Calculated Debye temperature, longitudinal speed of sound and shear modulus of crystals that contain ruthenium

This table holds calculated Debye temperature, longitudinal speed of sound and shear modulus for 14 crystals that contain ruthenium. I ran the calculations in GPAW at the PBE level. The mean atomic mass in the table is not a calculated result. It follows from the formula.

| crystal | mean atomic mass (u) | elastic Debye temperature (K) | longitudinal speed of sound (km/s) | shear modulus (GPa) |
|---|---|---|---|---|
| NbRuSb (half-Heusler) | 105.25 | 338 | 5.38 | 66.2 |
| RuWMo2 (Heusler) | 119.20 | 355 | 5.52 | 89.2 |
| ScRu (CsCl type) | 73.01 | 356 | 5.41 | 54.2 |
| VRu (CsCl type) | 76.01 | 408 | 6.18 | 78.4 |
| Ga2CoRu (P4/mmm) | 74.86 | 426 | 5.67 | 86.8 |
| Ru2SiGe (Heusler) | 75.71 | 430 | 6.09 | 87.7 |
| Ru2SiAs (Heusler) | 76.29 | 441 | 6.11 | 92.6 |
| BaRuO3 (cubic perovskite) | 57.28 | 486 | 6.08 | 86.9 |
| RuSi (P2_13) | 64.58 | 495 | 6.49 | 100.3 |
| PdRu3 (Cu3Au type) | 102.41 | 497 | 6.33 | 158.9 |
| AlRu (CsCl type) | 64.03 | 510 | 6.64 | 105.4 |
| RuAsP (Pmn2_1) | 68.99 | 533 | 6.74 | 119.5 |
| Al2CoRu (Heusler) | 53.49 | 564 | 6.96 | 110.8 |
| RuS2 (Pa-3) | 55.06 | 597 | 7.43 | 121.9 |

- The longitudinal speed of sound ranges from 5.38 km/s for NbRuSb to 7.43 km/s for RuS2.
- I find that a higher longitudinal speed of sound usually goes with a higher Debye temperature here.
- One deviation concerns VRu and BaRuO3: with 6.18 km/s against 6.08 km/s, VRu has the higher longitudinal speed of sound, yet its Debye temperature, 408 K, is lower than the 486 K of BaRuO3.